This table gives calculated Drude plasma energy and density of states near the Fermi level for 13 crystals of space group I4/mmm. The method is r2SCAN, and the program is the unnamed code.

```
crystal,Drude plasma energy (eV),DOS within 0.2 eV of the Fermi level (states/eV per atom)
Cu2AgPt,6.565,0.257
LaC2,5.718,0.325
LaN2,5.540,0.628
ZrV2C3,4.905,0.559
LaPt2B2C,4.893,0.337
LaNi2B2C,4.577,0.359
Sc2AlC2,4.449,0.510
Sc2GaC2,4.166,0.376
Sc2BC2,3.859,0.349
Zr3In,3.734,0.841
Ti3Pd2,3.696,1.076
Pd2Mo,2.949,0.852
CsS2,2.316,1.463
```

Of all entries, Cu2AgPt shows the highest Drude plasma energy and CsS2 the lowest Drude plasma energy. Crystals with a higher density of states near the Fermi level mostly have a lower Drude plasma energy. Compare LaN2 with Sc2BC2: a higher density of states near the Fermi level for LaN2 (0.628 states/eV per atom against 0.349 states/eV per atom) comes with a higher Drude plasma energy (5.540 eV against 3.859 eV).